Calculated substitution energy and distance to the site's neighbours of germanium-doped crystals

Calculations with PET-OMat-S in UPET give the substitution energy and distance to the site's neighbours of the 11 germanium-doped crystals listed here.

| crystal | crystal structure | defect | substitution energy (eV) | mean distance to neighbours (Å) |
|---|---|---|---|---|
| Mg4PbAs2P2 | P4/mmm | Ge-doped, cell of 36 atoms | 0.2 | 3.161 |
| Al3GaSb2As2 | Fmm2 | Ge-doped, cell of 32 atoms | 0.8 | 2.619 |
| Al5SbAs4 | R3m | Ge-doped, cell of 40 atoms | 1.2 | 2.596 |
| AgP2 | P2_1/c | Ge-doped, cell of 24 atoms | 0.3 | 2.531 |
| Co | hcp | Ge-doped, cell of 36 atoms | -0.3 | 2.522 |
| Al4NiCu | P3m1 | Ge-doped, cell of 24 atoms | 0.5 | 2.450 |
| YScInN3 | Imm2 | Ge-doped, cell of 30 atoms | 0.7 | 2.314 |
| MgAlGaO4 | R3m | Ge-doped, cell of 28 atoms | 4.2 | 2.182 |
| AlPO4 | I-4 | Ge-doped, cell of 30 atoms | 6.0 | 1.927 |
| Si3N4 | I-43d | Ge-doped, cell of 28 atoms | 2.4 | 1.856 |
| Si3Se2O4 | C2 | Ge-doped, cell of 27 atoms | 1.7 | 1.810 |

The highest substitution energy in the table belongs to Ge-doped AlPO4 (6.0 eV), the lowest to Ge-doped Co (-0.3 eV). The substitution energy and the distance to the site's neighbours broadly move in opposite directions: where the substitution energy is higher, the distance to the site's neighbours is mostly smaller.

One counterexample is Ge-doped Al3GaSb2As2, whose substitution energy of 0.8 eV is higher than that of Ge-doped Co (-0.3 eV), although its distance to the site's neighbours, 2.619 Å, is larger than the 2.522 Å of Ge-doped Co. The 3 crystals that contain oxygen have a mean substitution energy of 4.0 eV, compared with 0.7 eV for the others.

All defects considered are neutral. Their energies refer to atoms exchanged with the pure elements.